### Bulk modulus, elastic constant C13, density and Young's modulus for a set of crystals that contain cadmium

The table lists bulk modulus, elastic constant C13, density and Young's modulus for 11 crystals that contain cadmium. All values were calculated with SevenNet-0 in SevenNet 0.13.0.

```
crystal             bulk modulus (GPa)  C13 (GPa)  density (g/cm³)  Young's modulus (GPa)
CdPd (P4/mmm)                   113.55     112.69           10.322                  55.03
ZnCdSn2O4 (P4/mmm)              118.64      95.53            6.938                  68.71
Ti2CdSnO6 (R3)                   90.95      86.45            5.399                  68.10
In2Cd3O6 (R3m)                  110.11      80.60            6.416                  67.21
CdSiP2 (I-42d)                   68.73      57.61            3.877                  64.31
Li2Cd2PN (R3m)                   63.46      45.48            4.871                  31.67
Cd8Te4SeS3 (P3m1)                37.71      28.76            5.206                  27.15
MgZn5Cd2Te8 (P3m1)               39.97      27.23            5.215                  35.20
Mn3CdTe4 (P-3m1)                 34.78      24.72            6.603                  21.73
Cd2Ge2N3Cl3 (R3)                 60.11      18.01            4.957                  53.15
Ba4TlCdSn2 (R-3m)                19.65      13.01            5.871                  14.54
```

Crystals with a higher elastic constant C13 mostly have a higher bulk modulus as well. The trend does not hold for Cd8Te4SeS3 and Cd2Ge2N3Cl3. Although the elastic constant C13 of Cd8Te4SeS3 is higher (28.76 GPa versus 18.01 GPa), its bulk modulus is lower (37.71 GPa versus 60.11 GPa). For the 3 entries that contain oxygen, the mean elastic constant C13 comes to 87.53 GPa, while the rest come to 40.94 GPa.